Here we report calculated change in volume per atom and distance to the site's neighbours for 9 point defects in crystals that contain antimony. All values come from PBEsol calculations run in SIESTA.

\begin{tabular}{lrrrr}
\hline
crystal & crystal structure & defect & change in volume (\%) & mean distance to neighbours (Å) \\
\hline
InAlSb2 & R3m & 25\% Cd, −1\% biaxial strain in the (0001) plane & 1.35 & 2.7544 \\
GaSb & Cmc2\_1 & 12.5\% Sn, −1\% biaxial strain in the (10-10) plane & 0.04 & 2.6040 \\
BaPd2BiSb & Pmm2 & 25\% Au & 1.82 & 2.8130 \\
In6SbAs5 & Pm & 8.33\% Cd & -0.43 & 2.6388 \\
BaCa2SbN & P4/mmm & 25\% O & -0.87 & 2.5731 \\
RuSb2 & Pnnm & 25\% Fe, −2.4\% biaxial strain in the (001) plane & -0.83 & 2.5701 \\
GaInSbAs & Pmm2 & 12.5\% Ge & 0.88 & 2.6227 \\
In4SbAs3 & P-42m & 16.7\% Se, +3\% biaxial strain in the (001) plane & 1.43 & 2.7985 \\
Al4In4Sb3As5 & Cm & 25\% Si & -0.34 & 2.4905 \\
\hline
\end{tabular}

On the whole, the change in volume per atom rises with the distance to the site's neighbours. In6SbAs5 with 8.33% Cd and GaSb with 12.5% Sn run against this pattern. In6SbAs5 with 8.33% Cd has the larger distance to the site's neighbours (2.6388 Å vs. 2.6040 Å), and still its change in volume per atom, -0.43 %, is smaller than the 0.04 % found for GaSb with 12.5% Sn. Another case runs against the tendency as well. Although the distance to the site's neighbours of BaCa2SbN with 25% O (2.5731 Å) is larger than that of Al4In4Sb3As5 with 25% Si (2.4905 Å), the change in volume per atom of BaCa2SbN with 25% O is smaller than that of Al4In4Sb3As5 with 25% Si, with -0.87 % against -0.34 %. Looking at the change in volume per atom, the largest value belongs to BaPd2BiSb with 25% Au (1.82 %) and the smallest to BaCa2SbN with 25% O (-0.87 %).